### Calculated work function and density of states near the Fermi level of films that contain titanium

Listed here are 12 films that contain titanium with their work function and density of states near the Fermi level. The values were calculated with rev-vdW-DF2, using CP2K. Before these calculations, the structures were relaxed with PBE.

```
crystal          crystal structure    film  work function (eV)  DOS within 0.2 eV of the Fermi level (states/eV per atom)
TiSi2(110)                    Cmcm  10.3 Å               3.681                                                       0.46
TiNbSi4(110)                  F222   6.3 Å               4.478                                                       0.61
ZrTi2N3(10-10)               P-3m1   5.4 Å               4.243                                                       0.53
TiTa(110)                CsCl type   4.6 Å               4.433                                                       1.54
TiN(001)                 rock salt  14.9 Å               3.175                                                       0.48
TiTaSi2(11-20)                R-3m   7.2 Å               4.777                                                       0.80
TiNb2CN2(110)                 I4mm   6.6 Å               3.534                                                       0.44
HfTiN2(100)                 P4/nmm   4.7 Å               3.773                                                       0.53
Ti2SiGe3(100)                   C2   6.5 Å               4.503                                                       0.68
ZrTiSi2Ge2(110)               F222   4.4 Å               4.458                                                       0.53
TiCoSi(001)                   Pnma   3.4 Å               3.920                                                       1.17
TiGaSb(100)                   Fdd2   4.0 Å               4.543                                                       0.61
```

In this table the highest density of states near the Fermi level belongs to TiTa(110) (1.54 states/eV per atom) and the lowest to TiNb2CN2(110) (0.44 states/eV per atom). On the whole, the work function is larger where the density of states near the Fermi level is higher. Compared with TiGaSb(100), TiTa(110) has the higher density of states near the Fermi level (1.54 states/eV per atom against 0.61 states/eV per atom) and yet the smaller work function (4.433 eV against 4.543 eV). Crystals that contain nitrogen, 4 in number, show a mean density of states near the Fermi level of 0.49 states/eV per atom, compared with 0.80 states/eV per atom for the rest.